### Results for point defects in crystals that contain oxygen: distance to the site's neighbours, maximum gap near the Fermi level and change in volume per atom

The table lists distance to the site's neighbours, maximum gap near the Fermi level and change in volume per atom for 10 point defects in crystals that contain oxygen. We compute all values with PBEsol in VASP 6.6.1.

| crystal | crystal structure | defect | mean distance to neighbours (Å) | max. gap near the Fermi level (eV) | change in volume (%) |
|---|---|---|---|---|---|
| LiNbO2 | P6_3/mmc | 12.5% Na | 2.202 | 1.667 | 2.23 |
| ScAl2InO6 | R3 | Ga-doped, cell of 40 atoms | 1.993 | 3.381 | 1.15 |
| Y2Si2O7 | P2_1/c | 12.5% Zr | 2.196 | 4.637 | -0.77 |
| MgZn2O3 | Cm | 8.33% Ga | 1.886 | 1.261 | 0.72 |
| GaHO2 | Pnma | 25% Pb | 2.317 | 1.846 | 12.42 |
| WO3 | P4/nmm | Mg-doped, cell of 32 atoms | 1.988 | 1.064 | 1.31 |
| KNbO3 | R3m | W-doped, cell of 35 atoms | 1.942 | 1.530 | -1.86 |
| Mg2Zn3O5 | R3m | 11.1% Ga | 1.893 | 0.778 | 0.82 |
| HfTi2SiO8 | Pm | 6.25% F | 2.163 | 1.965 | 1.55 |
| MgO | rock salt | 12.5% Bi | 2.363 | 2.796 | 15.14 |

We see a general tendency for a larger distance to the site's neighbours to go with a larger change in volume per atom. Y2Si2O7 with 12.5% Zr and Mg-doped WO3 do not fit the tendency. With the larger distance to the site's neighbours (2.196 Å against 1.988 Å), Y2Si2O7 with 12.5% Zr still has the smaller change in volume per atom (-0.77 % against 1.31 %). Among these crystals, MgO with 12.5% Bi shows the largest change in volume per atom (15.14 %), while W-doped KNbO3 shows the smallest (-1.86 %).